Calculations with GPAW 26.7.0 at the PBE+D3(BJ) level supply the band gap and effective electron mass of the 10 crystals that contain oxygen assembled in the table. The structures had been optimised beforehand with PBE, a different method from that of the present calculations.

| crystal | structure | band gap (eV) | electron mass (mₑ) |
|---|---|---|---|
| GaIn3O6 | Cm | 1.043 | 0.17 |
| Ga3InO6 | Cm | 1.323 | 0.18 |
| MgZnGe2O6 | C2/c | 2.425 | 0.31 |
| ZnAl4CdO8 | F-43m | 3.097 | 0.32 |
| SiGe3N4O2 | P1 | 3.087 | 0.39 |
| GeO2 | P3_121 | 3.252 | 0.42 |
| LiSbO3 | R-3 | 2.870 | 0.44 |
| SiO2 | P3_121 | 5.710 | 0.51 |
| AlPO4 | P6_3mc | 5.356 | 0.60 |
| CsRbCl2O6 | R3m | 5.481 | 1.57 |

The largest effective electron mass in the set belongs to CsRbCl2O6 (1.57 mₑ), and the smallest to GaIn3O6 (0.17 mₑ). The data suggest that the band gap is generally larger in crystals whose effective electron mass is larger. One pair that goes against it is LiSbO3 and ZnAl4CdO8. Although LiSbO3 has the larger effective electron mass, 0.44 mₑ compared with 0.32 mₑ, its band gap of 2.870 eV is smaller than the 3.097 eV of ZnAl4CdO8.

Calculations such as these say nothing about whether all of the crystals can be made, and some remain purely hypothetical.